Listed below are 10 films with (100) faces together with their mean nearest-neighbour distance and density of states near the Fermi level, as calculated with r2SCAN+SOC using the unnamed code.

```
crystal,crystal structure,film,mean nearest-neighbour distance (Å),DOS within 0.2 eV of the Fermi level (states/eV per atom)
IrO2(100),–,"9 Å, O at the surface",1.9494,0.6
Ir2SO3(100),–,"9 Å, S at the surface",1.9991,0.5
Ir2SeO3(100),–,"9 Å, Se at the surface",2.0170,0.6
YCu2Si2(100),I4/mmm,5.9 Å,2.4617,0.5
Zr2WSi2(100),P4/mbm,6.7 Å,2.5878,0.8
RuSn2(100),I4/mcm,6.4 Å,2.6466,0.3
BaAg2Ge2(100),I4/mmm,9.1 Å,2.7298,0.4
Ta8W(100),I4/mmm,19.6 Å,2.7791,1.0
Ag3Sn(100),–,"7 Å, Ag at the surface",2.9346,0.3
YScSb(100),P4/nmm,10.7 Å,3.0642,1.1
```

Knowing the mean nearest-neighbour distance of a crystal in this table gives no clear indication of its density of states near the Fermi level.